## Results on density of states near the Fermi level and work function for films that contain silicon

For 6 films that contain silicon, density of states near the Fermi level and work function were calculated with CP2K at the PBE level, and the results are collected below. These results rest on structures relaxed earlier with PBEsol.

| crystal | crystal structure | film | DOS within 0.2 eV of the Fermi level (states/eV per atom) | work function (eV) |
|---|---|---|---|---|
| VWMoSi6(100) | Fmm2 | 4.5 Å | 0.66 | 4.59 |
| TiNbSi4(010) | P2_1/m | 7.1 Å | 0.41 | 4.50 |
| VSi2(0001) | P6_222 | 12.6 Å | 0.82 | 4.24 |
| TiVSi2(010) | Cmmm | 6.3 Å | 0.95 | 3.88 |
| Hf2W5Si5Ge3(001) | – | 12 Å, Hf at the surface | 0.91 | 3.55 |
| Ca2MgSi2Pb(010) | – | 9 Å, Pb at the surface | 0.20 | 3.51 |

Across these crystals, work function does not follow density of states near the Fermi level in any obvious way.